Below are calculated values of the shear modulus and Debye temperature for 11 crystals that contain caesium, obtained with PET-OMat-S in UPET 0.3.1.

| crystal | structure | shear modulus (GPa) | elastic Debye temperature (K) |
|---|---|---|---|
| CsRbSnCl6 | F-43m | 4.7 | 127.67 |
| CsTi2P2 | I4/mmm | 15.1 | 227.91 |
| CsLi2AuS2 | C2/m | 5.4 | 129.37 |
| Cs8BaPbBr12 | R-3 | 4.7 | 102.61 |
| CsRbLa2Si8 | C2 | 22.6 | 269.68 |
| CsRbInAgCl6 | F-43m | 8.9 | 168.42 |
| Cs2SnICl5 | I4mm | 4.3 | 111.19 |
| Cs4Sb3P3 | Cm | 4.4 | 102.91 |
| CsLuS2 | R-3m | 25.8 | 235.82 |
| CsGeI2Cl | Pmmm | 8.7 | 141.05 |
| CsLaS2 | R-3m | 19.8 | 223.33 |

- On the whole, crystals with a higher Debye temperature also tend to have a higher shear modulus, although the trend is not without exceptions.
- A counterexample is Cs2SnICl5, whose Debye temperature (111.19 K) is higher than that of Cs8BaPbBr12 (102.61 K) but whose shear modulus (4.3 GPa) is lower than the value for Cs8BaPbBr12 (4.7 GPa).
- Averaged over the 3 crystals that contain sulfur, the shear modulus is 17.0 GPa, whereas the remaining crystals average 9.2 GPa.

Calculations of this kind leave open whether every crystal here can be made, and some of them exist only on paper.